We calculate the effective hole mass, volume per atom and band gap of 7 crystals that contain iodine with LDA, using CP2K 2026.2, and collect the values in the table below.

| crystal | hole mass (mₑ) | volume per atom (Å³) | band gap (eV) |
|---|---|---|---|
| Ca2PI (R-3m) | 0.60 | 27.8 | 1.425 |
| CdSnI2Br2 (C2/m) | 0.87 | 33.5 | 1.627 |
| InI (Cmcm) | 0.17 | 33.6 | 0.811 |
| CdGe2I6 (P-3m1) | 0.98 | 33.9 | 1.796 |
| SbAsI6 (R3) | 0.78 | 37.0 | 1.780 |
| LaAsI6 (R3) | 1.27 | 39.6 | 2.363 |
| Cs2Pb2IBr5 (Cmmm) | 0.13 | 39.7 | 1.290 |

The effective hole mass ranges from 0.13 mₑ for Cs2Pb2IBr5 to 1.27 mₑ for LaAsI6. In most cases, a crystal with a larger band gap also has a larger effective hole mass. The tendency does not hold for SbAsI6 and CdSnI2Br2. With 1.780 eV against 1.627 eV, SbAsI6 has the larger band gap, yet its effective hole mass is smaller: 0.78 mₑ against 0.87 mₑ.